# Crystals that contain thallium compared by density and volume per atom

Values: density and volume per atom of 10 crystals that contain thallium, obtained from PBEsol calculations run in VASP 6.6.1. The column of mean atomic mass is taken from the formula alone.

```
crystal	structure	density (g/cm³)	volume per atom (Å³)	mean atomic mass (u)
TlHO4	F-43m	7.13	10.46	45
LiTlSe2	P-4m2	5.76	26.59	92
Tl2BiN3	P-6m2	9.43	19.36	110
ZnTlBr3	cubic perovskite	6.23	27.16	102
TlPbF3	cubic perovskite	7.67	20.28	94
Tl2SnS4	C2/m	6.50	23.91	94
TlS	rock salt	8.35	23.50	118
LuTl3	Cu3Au type	13.02	25.13	197
TlB3P4	Cmmm	5.77	12.98	45
Tl2S	CdI2 type	8.36	29.18	147
```

In most pairs of crystals, the one with the higher mean atomic mass also has the higher density. The trend fails for ZnTlBr3 against TlHO4. With the higher mean atomic mass (102 u against 45 u), ZnTlBr3 has the lower density (6.23 g/cm³ against 7.13 g/cm³). The lower density of ZnTlBr3 comes from its larger volume per atom, 27.16 Å³ against 10.46 Å³ for TlHO4. This outweighs its heavier atoms. Of all entries, LuTl3 has the highest density, at 13.02 g/cm³, while LiTlSe2 has the lowest, at 5.76 g/cm³.